Lattice parameter a and minimum direct gap calculated for crystals of space group Fm-3m that contain oxygen

For 11 crystals of space group Fm-3m that contain oxygen we have calculated the lattice parameter a and minimum direct gap with r2SCAN+rVV10, using the unnamed plane-wave code, and the results are collected in the following table.

```
crystal    a (Å)  minimum direct gap (eV)
Ca2TiSnO6  7.853                      3.7
Sr2TiSnO6  7.947                      3.6
Ba2TaAlO6  7.950                      4.1
ZrTiPb2O6  8.064                      2.9
Ba2TiSnO6  8.099                      3.5
Ba2HfTiO6  8.141                      2.9
Ba2ZrTiO6  8.167                      2.8
ZrSnPb2O6  8.208                      3.0
Ba2ScTaO6  8.212                      3.6
Ba2TaAsO6  8.268                      2.6
Ba2TaInO6  8.278                      4.9
```

One looks in vain here for a clear link between the minimum direct gap and the lattice parameter a. Consider the series Ca2TiSnO6 7.853 Å, Sr2TiSnO6 7.947 Å, Ba2TiSnO6 8.099 Å. One element is replaced by the next one down its group, and each time the lattice parameter a increases. The largest lattice parameter a in the table belongs to Ba2TaInO6 (8.278 Å), the smallest to Ca2TiSnO6 (7.853 Å).